Computed effective electron mass and band gap for sheets that contain hydrogen

For 15 sheets that contain hydrogen, the following table gives the effective electron mass and band gap as calculated with PBEsol in VASP 6.6.1.

| crystal | electron mass (mₑ) | band gap (eV) |
|---|---|---|
| SiPH6F | 0.5 | 4.892 |
| CaHCl | 0.6 | 3.756 |
| Ga3As3H2 | 0.1 | 0.733 |
| Ga3P3H2 | 0.1 | 1.333 |
| GePH6F | 0.5 | 4.245 |
| CaHBr | 0.6 | 4.051 |
| CaHI | 0.5 | 3.778 |
| CdH2O2 | 0.4 | 2.220 |
| Na2SnH6O6 | 0.6 | 3.972 |
| CaH2O2 | 0.7 | 3.705 |
| NiH2O2 | 0.7 | 0.787 |
| Ga3H2N3 | 0.5 | 1.001 |
| PH6CF | 0.9 | 4.148 |
| Na2SnH6Se6 | 0.6 | 1.934 |
| Na2SnH6S6 | 1.0 | 2.699 |

The band gap ranges from 0.733 eV for Ga3As3H2 up to 4.892 eV for SiPH6F. We looked for a connection between the effective electron mass and the band gap in these data, but there is no clear one. On average, the band gap is 1.022 eV for the 3 crystals that contain gallium and 3.349 eV for the rest.